### Calculated elastic constant C44 and volume per atom for crystals of space group P-43m that contain sulfur

The values of elastic constant C44 and volume per atom shown here for 10 crystals of space group P-43m that contain sulfur were obtained from calculations with PBEsol, run in Quantum ESPRESSO.

```
crystal,C44 (GPa),volume per atom (Å³)
Cs4SeS4,5.63,36.56
Li3NbS4,3.46,27.19
Hg4SeS3,22.73,26.29
NbAg3S4,9.37,26.13
Cd4SeS3,24.80,25.64
ZnCd3S4,29.91,23.27
Zn3CdS4,39.82,20.46
Zn4SeS3,45.66,19.95
NbCu3S4,20.48,19.83
Be4SeS3,78.44,14.82
```

There is a general tendency for a higher elastic constant C44 to go with a smaller volume per atom. A departure from this pattern is seen for ZnCd3S4 and NbCu3S4. Their elastic constants C44 are 29.91 GPa and 20.48 GPa, so ZnCd3S4 has the higher elastic constant C44, but the volumes per atom are 23.27 Å³ and 19.83 Å³, so the volume per atom of ZnCd3S4 is larger. The largest volume per atom in the table belongs to Cs4SeS4 (36.56 Å³), the smallest to Be4SeS3 (14.82 Å³). A steady increase in volume per atom appears in the series Zn4SeS3 19.95 Å³, Cd4SeS3 25.64 Å³, Hg4SeS3 26.29 Å³, in which only one element changes, each time to the next member of its group.